Crystals that contain phosphorus: effective hole mass and density

The table lists the effective hole mass and density of 8 crystals that contain phosphorus, all calculated with revTPSS in VASP.

| crystal | structure | hole mass (mₑ) | density (g/cm³) |
|---|---|---|---|
| Na3P | ReO3 type | 1.472 | 0.99 |
| Cu3P | ReO3 type | 0.697 | 4.53 |
| Al4SbAs2P | R3m | 0.279 | 3.57 |
| AlInP2 | P-4m2 | 0.262 | 3.68 |
| Al3Ga2As3P2 | Imm2 | 0.240 | 3.84 |
| AlIn4P5 | I-4m2 | 0.190 | 4.30 |
| Ga3InAsP3 | Cm | 0.171 | 4.59 |
| Ga2AsP | P-4m2 | 0.157 | 4.73 |

Ga2AsP has the smallest effective hole mass of the set and Na3P the largest, with 0.157 mₑ and 1.472 mₑ. Crystals with a larger effective hole mass tend to have a lower density.

One exception involves Cu3P and AlInP2. Although Cu3P has the larger effective hole mass, with 0.697 mₑ against 0.262 mₑ, its density of 4.53 g/cm³ is higher than that of AlInP2, 3.68 g/cm³. The 4 crystals that contain arsenic have a mean effective hole mass of 0.212 mₑ, the others one of 0.655 mₑ. Some of these crystals exist only on paper, and calculations of this kind do not show whether all of them can be made.